Calculations with PBE0@PBE in GPAW 26.7.0 gave electron affinity and ionisation energy for 12 sheets that contain sulfur. The results are listed below. Before these calculations, the structures had been relaxed with rev-vdW-DF2.

```
crystal          form  electron affinity (eV)  ionisation energy (eV)
PtSnS4       3 layers                   4.611                     7.0
ZrSeS        4 layers                   4.514                     6.6
SnPS3    single layer                   3.515                     6.5
WMoS4    single layer                   3.386                     6.4
MoS2         2 layers                   3.539                     6.1
WS2          3 layers                   3.399                     5.8
GeS          3 layers                   2.980                     5.6
GeSnS2   single layer                   3.333                     5.4
W2SeS3       4 layers                   3.185                     5.4
Ge2SeS       2 layers                   3.026                     5.3
GeSnSeS      2 layers                   3.305                     5.2
Sn2SeS       2 layers                   3.160                     4.8
```

The ionisation energy is highest for PtSnS4 (7.0 eV) and lowest for Sn2SeS (4.8 eV). A larger electron affinity mostly goes with a higher ionisation energy. GeSnSeS does not follow this. Its electron affinity is larger than that of GeS, 3.305 eV against 2.980 eV. Yet its ionisation energy is lower: 5.2 eV against 5.6 eV. For the 4 crystals that contain germanium, the ionisation energy averages 5.4 eV. For the remaining crystals it averages 6.1 eV.